# Sheets that contain oxygen: band gap, electron affinity and ionisation energy

Using HSE06@PBE in GPAW, we obtained the band gap, electron affinity and ionisation energy of 7 sheets that contain oxygen. The table shows them. The structures come from an earlier relaxation with r2SCAN+rVV10.

| crystal | form | band gap (eV) | electron affinity (eV) | ionisation energy (eV) |
|---|---|---|---|---|
| SnPbO2 | 2 layers | 2.0 | 2.747 | 4.7 |
| GeO | 2 layers | 2.3 | 3.208 | 5.5 |
| Hg2MoO4 | 2 layers | 3.1 | 4.281 | 7.3 |
| CdH2O2 | 3 layers | 3.5 | 2.049 | 5.6 |
| HfSnO3 | single layer | 4.7 | 1.543 | 6.2 |
| SnPHO3 | single layer | 5.1 | 1.734 | 6.8 |
| B2O3 | 4 layers | 6.8 | 1.870 | 8.7 |

- A trend links the two properties. When the band gap is larger, the ionisation energy is usually higher as well.
- Compare HfSnO3 with Hg2MoO4. The band gap of HfSnO3 is larger, at 4.7 eV against 3.1 eV. But its ionisation energy is lower, at 6.2 eV against 7.3 eV.
- The largest band gap in the table belongs to B2O3 (6.8 eV). The smallest band gap belongs to SnPbO2 (2.0 eV).